### Numerical results for films that contain nickel: electron affinity and mean nearest-neighbour distance

For 9 films that contain nickel, the electron affinity and mean nearest-neighbour distance were calculated with PBE, using the unnamed plane-wave code, and are listed below.

```
crystal           crystal structure                     film  electron affinity (eV)  mean nearest-neighbour distance (Å)
Y2Ni2BiSb(11-20)                R3m                    9.1 Å                   3.431                                2.658
Zn4NiO5(10-10)                    –  14 Å, Ni at the surface                   5.373                                1.948
Sr2NiWO6(100)                  I4/m                   11.2 Å                   4.663                                2.004
TiNiO3(10-11)                   R-3                    8.4 Å                   5.361                                1.868
La2NiSnO6(010)               P2_1/c                    8.7 Å                   4.084                                2.102
Ni2O3(0001)                    R-3c                    6.6 Å                   5.260                                1.857
Rb2NiTe2(010)                  Immm                    8.2 Å                   2.862                                2.909
HfTiNi2Sn2(110)              Pmn2_1                   11.5 Å                   4.058                                2.542
Sr2NiMoO6(100)                 I4/m                   11.1 Å                   4.748                                2.000
```

Zn4NiO5(10-10) shows the largest electron affinity in the table, 5.373 eV. The smallest electron affinity, 2.862 eV, belongs to Rb2NiTe2(010). The mean nearest-neighbour distance and the electron affinity tend to move in opposite directions: where the mean nearest-neighbour distance is larger, the electron affinity is mostly smaller. Zn4NiO5(10-10) and Ni2O3(0001) depart from this tendency. The mean nearest-neighbour distance of Zn4NiO5(10-10) is larger (1.948 Å against 1.857 Å), but its electron affinity is larger (5.373 eV against 5.260 eV). For the 6 crystals that contain oxygen, the mean electron affinity is 4.915 eV. The remaining entries average 3.450 eV.